Table of volume per atom and formation energy for crystals of space group R-3m

This table reports the volume per atom and formation energy of 10 crystals of space group R-3m, calculated with SevenNet-0 using SevenNet 0.13.0. The mean atomic mass is not a calculated result but follows directly from the chemical formula.

```
crystal     volume per atom (Å³)  mean atomic mass (u)  formation energy (eV/atom)
HgSbSe2                     25.9                   120                     -0.1252
SiGe                        21.8                    50                     -0.0113
Sr2NF                       19.4                    52                     -1.8763
CoNiRu2Si8                  14.2                    45                     -0.4060
InFe2Co4Si                  12.2                    61                     -0.2032
Zr3Ge3N8                    12.1                    43                     -0.6403
NbWC2                       11.0                    75                     -0.1949
NaAlO2                       9.7                    20                     -2.5753
Ti2NO                        9.6                    31                     -2.1514
LiHF2                        8.9                    11                     -2.3034
```

With -0.0113 eV/atom, SiGe shows the highest formation energy in the table, while the lowest formation energy, -2.5753 eV/atom, belongs to NaAlO2. Crystals with a higher mean atomic mass tend to have a higher formation energy as well. An exception is Sr2NF: its mean atomic mass (52 u) is higher than that of CoNiRu2Si8 (45 u), yet its formation energy, -1.8763 eV/atom, is lower than that of CoNiRu2Si8 (-0.4060 eV/atom). Splitting the table into the 3 crystals that contain silicon and the rest gives mean values of formation energy of -0.2068 eV/atom and -1.4095 eV/atom, respectively.